Using the unnamed code and the rVV10 method, we computed the shear modulus, minimum direct gap and minimum optical phonon frequency for 17 crystals that contain molybdenum, and the table gathers them in one place.

<table>
<tr><th>crystal</th><th>shear modulus (GPa)</th><th>minimum direct gap (eV)</th><th>min. optical phonon at Γ (cm⁻¹)</th></tr>
<tr><td>WMoTe4 (Pmmn)</td><td>27.7</td><td>0.832</td><td>21.8</td></tr>
<tr><td>MoSe2 (R3m)</td><td>30.5</td><td>1.381</td><td>157.8</td></tr>
<tr><td>WMoTe2Se2 (P-6m2)</td><td>30.0</td><td>0.682</td><td>21.6</td></tr>
<tr><td>WMo3O12 (Pm)</td><td>46.0</td><td>2.327</td><td>45.8</td></tr>
<tr><td>WMoO6 (Pmc2_1)</td><td>48.5</td><td>2.375</td><td>42.6</td></tr>
<tr><td>MoO3 (P2_1/m)</td><td>43.2</td><td>2.708</td><td>91.9</td></tr>
<tr><td>WMo3Te8 (Pmm2)</td><td>27.1</td><td>0.814</td><td>22.3</td></tr>
<tr><td>WMoTe4 (Cm)</td><td>25.1</td><td>0.967</td><td>68.3</td></tr>
<tr><td>ZnMoO4 (C2/c)</td><td>33.9</td><td>2.650</td><td>63.8</td></tr>
<tr><td>WMoS4 (P-6m2)</td><td>37.4</td><td>1.398</td><td>26.8</td></tr>
<tr><td>WMo3Te8 (Imm2)</td><td>27.1</td><td>0.888</td><td>22.4</td></tr>
<tr><td>WMoO6 (Pmn2_1)</td><td>48.5</td><td>2.236</td><td>42.5</td></tr>
<tr><td>WMoTeS3 (P2_1/m)</td><td>31.2</td><td>1.118</td><td>21.1</td></tr>
<tr><td>Mo4Te7Se (P3m1)</td><td>26.9</td><td>0.548</td><td>15.4</td></tr>
<tr><td>W3MoO8 (P-6m2)</td><td>59.3</td><td>1.107</td><td>16.3</td></tr>
<tr><td>WMoO6 (P2_1/m)</td><td>48.4</td><td>2.224</td><td>43.7</td></tr>
<tr><td>WMoTe4 (Pmma)</td><td>27.6</td><td>0.837</td><td>21.8</td></tr>
</table>

No crystal here exceeds MoSe2 in minimum optical phonon frequency, which reaches 157.8 cm⁻¹, and none falls below Mo4Te7Se, at 15.4 cm⁻¹. As a rule of thumb, the minimum direct gap follows the minimum optical phonon frequency here. A crystal whose minimum optical phonon frequency is higher mostly has a minimum direct gap that is larger. One exception is MoSe2. Its minimum optical phonon frequency of 157.8 cm⁻¹ is higher than the 42.6 cm⁻¹ of WMoO6 (Pmc2_1), but its minimum direct gap, at 1.381 eV, is smaller than that of WMoO6 (Pmc2_1), at 2.375 eV. If we separate the 13 crystals that contain tungsten from the rest, the mean minimum optical phonon frequency comes to 32.1 cm⁻¹ for that group and 82.2 cm⁻¹ for the others.